Computed values of distance to the site's neighbours, substitution energy and change in volume per atom for point defects in crystals that contain oxygen

The table below lists the distance to the site's neighbours, substitution energy and change in volume per atom of 15 point defects in crystals that contain oxygen, as calculated with SevenNet-l3i5 in SevenNet.

| crystal | crystal structure | defect | mean distance to neighbours (Å) | substitution energy (eV) | change in volume (%) |
|---|---|---|---|---|---|
| PbO2 | Pa-3 | Sb-doped, cell of 24 atoms | 2.0470 | -2.5 | -2.35 |
| Ba2AgIO6 | Fm-3m | Te-doped, cell of 40 atoms | 1.9712 | -1.9 | -0.73 |
| ScZnInO4 | R3m | Al-doped, cell of 28 atoms | 1.8351 | -2.8 | -0.67 |
| BaNb4O6 | P4/mmm | Sr-doped, cell of 44 atoms | 2.9247 | 0.2 | -0.60 |
| Mg3Zn5O8 | P3m1 | Al-doped, cell of 48 atoms | 1.8174 | -2.9 | -0.49 |
| CuO | P4_2/mmc | N-doped, cell of 32 atoms | 1.9133 | 2.8 | -0.34 |
| Ta2Cd2O7 | Fd-3m | Bi-doped, cell of 44 atoms | 2.3773 | -0.1 | 0.25 |
| Ti3O | P-31c | N-doped, cell of 48 atoms | 2.1017 | 2.2 | 0.34 |
| ZnGa2O4 | spinel | Al-doped, cell of 28 atoms | 1.8525 | -1.6 | 0.39 |
| GeO2 | P3_121 | N-doped, cell of 27 atoms | 1.8547 | 4.6 | 0.52 |
| ZrHfO4 | P-4m2 | Bi-doped, cell of 24 atoms | 2.2269 | 7.4 | 2.33 |
| CsO | Immm | S-doped, cell of 32 atoms | 1.7321 | -0.1 | 3.58 |
| IrO2 | P4_2/mnm | Br-doped, cell of 24 atoms | 2.2909 | 3.7 | 4.36 |
| MgO | rock salt | P-doped, cell of 32 atoms | 2.3176 | 7.3 | 5.94 |
| LiNbO2 | P6_3/mmc | As-doped, cell of 32 atoms | 2.5254 | 6.1 | 10.51 |

The substitution energy ranges from -2.9 eV for Al-doped Mg3Zn5O8 to 7.4 eV for Bi-doped ZrHfO4. A tendency can be seen in the table: where the substitution energy is higher, the change in volume per atom is usually larger too. The trend does not hold for N-doped CuO and S-doped CsO: although N-doped CuO has the higher substitution energy of the two (2.8 eV against -0.1 eV), its change in volume per atom of -0.34 % is smaller than the 3.58 % of S-doped CsO. If the crystals that contain zinc are taken separately, 3 in number, their mean substitution energy is found to be -2.4 eV, compared with 2.5 eV for the remainder. The defect energies are for neutral defects, with atoms exchanged with the pure elements.